# Volume per atom, maximum atomic spin moment and lattice parameter c of crystals of space group C2/m from calculation

For 7 crystals of space group C2/m, we calculated the volume per atom, maximum atomic spin moment and lattice parameter c with vdW-DF-C09, using SIESTA 5.4.2. The results are given below.

```
crystal	volume per atom (Å³)	max. spin moment of an atom (μB)	c (Å)
LiCo3O6	9.598	0.5	5.036
Sr2HfRuO6	12.786	1.3	5.697
NbV2RuO8	10.267	0.4	4.746
TiNbV2O8	10.449	1.3	4.616
MnBr2	25.143	4.4	6.116
FePS3	18.395	3.1	6.426
NbV2IrO8	10.390	0.8	4.744
```

Where the maximum atomic spin moment is larger, the volume per atom is usually larger too. LiCo3O6 departs from this trend. Its maximum atomic spin moment is larger than that of NbV2RuO8 (0.5 μB against 0.4 μB), yet its volume per atom is smaller (9.598 Å³ against 10.267 Å³).

These calculations do not establish that every listed crystal can be made. Some are known only on paper.